Listed are 13 crystals that contain gallium with their effective electron mass and minimum direct gap, as calculated by PBE in CP2K 2026.2. The geometries were taken from an earlier relaxation with PBEsol. Mean atomic masses were determined from the formulae and are not outputs of the calculations.

| crystal | electron mass (mₑ) | minimum direct gap (eV) | mean atomic mass (u) |
|---|---|---|---|
| GaP (wurtzite) | 0.181 | 1.365 | 50 |
| Y6ScGaN8 (P2/m) | 0.188 | 0.306 | 48 |
| AlGaIn2S6 (Cm) | 0.453 | 1.626 | 52 |
| ScGaB2N4 (P-42m) | 1.106 | 2.583 | 24 |
| Ga4InN5 (R-3m) | 0.226 | 0.888 | 46 |
| ScGaO3 (C2/m) | 0.447 | 3.505 | 33 |
| Sc2GaIn3N6 (Cm) | 0.179 | 1.422 | 49 |
| Sc3Ga2N5 (R-3m) | 0.453 | 1.600 | 34 |
| ZnGa4CdO8 (F-43m) | 0.221 | 2.098 | 42 |
| LuGaO3 (R-3) | 0.334 | 3.941 | 59 |
| Zn2AlGa3O8 (R-3m) | 0.266 | 2.991 | 35 |
| VGaO4 (Cmmm) | 0.727 | 0.420 | 31 |
| Y4AlGaAs6 (P3m1) | 0.105 | 0.564 | 75 |

Values of the effective electron mass range from 0.105 mₑ for Y4AlGaAs6 to 1.106 mₑ for ScGaB2N4. Crystals with a higher mean atomic mass tend to have a smaller effective electron mass, though not without exceptions. An exception is seen for AlGaIn2S6 and ZnGa4CdO8: AlGaIn2S6 has the higher mean atomic mass of the two (52 u against 42 u), yet its effective electron mass is larger (0.453 mₑ against 0.221 mₑ).

It should be kept in mind that some of these crystals are known only from calculations. Whether all of them can be made is not shown here.